# Calculated quasiparticle mass enhancement and Sommerfeld coefficient of crystals that contain germanium

For 8 crystals that contain germanium I have computed the quasiparticle mass enhancement and Sommerfeld coefficient with PBEsol+DMFT, using w2dynamics 1.1.5 on the bands of Quantum ESPRESSO 7.5. The results are collected in the table below. Before these calculations, I relaxed the structures with a different method, r2SCAN. The DMFT results are for the paramagnetic state at 600 K. Unlike the other columns, the mean atomic mass requires no calculation of the kind described here, since it is fixed by the formula.

| crystal | mass enhancement | mean atomic mass (u) | Sommerfeld coefficient γ (mJ/(K²·mol of atoms)) |
|---|---|---|---|
| Ni4Si5Ge3 (P-43m) | 1.07 | 49.4 | 0.799 |
| ZrTiSi3Ge (C2) | 1.06 | 49.3 | 0.906 |
| SrPd2Ge2 (I4/mmm) | 1.01 | 89.1 | 1.254 |
| CoGe2 (I4/mcm) | 1.25 | 68.1 | 1.331 |
| NbGe2 (P6_222) | 1.07 | 79.4 | 1.346 |
| Ti2SiGe (Cmmm) | 1.15 | 49.1 | 1.578 |
| MoGe (P2_13) | 1.14 | 84.3 | 2.002 |
| GaRu3Ge2 (P6/mmm) | 1.33 | 86.4 | 3.998 |

The quasiparticle mass enhancement ranges from 1.01 for SrPd2Ge2 to 1.33 for GaRu3Ge2. I find that Sommerfeld coefficient and quasiparticle mass enhancement tend to rise together: where the Sommerfeld coefficient is larger, the quasiparticle mass enhancement is usually larger as well. I note an exception in SrPd2Ge2 and Ni4Si5Ge3. Although SrPd2Ge2 has a larger Sommerfeld coefficient (1.254 mJ/(K²·mol of atoms)) than Ni4Si5Ge3 (0.799 mJ/(K²·mol of atoms)), its quasiparticle mass enhancement of 1.01 is smaller than the 1.07 found for Ni4Si5Ge3.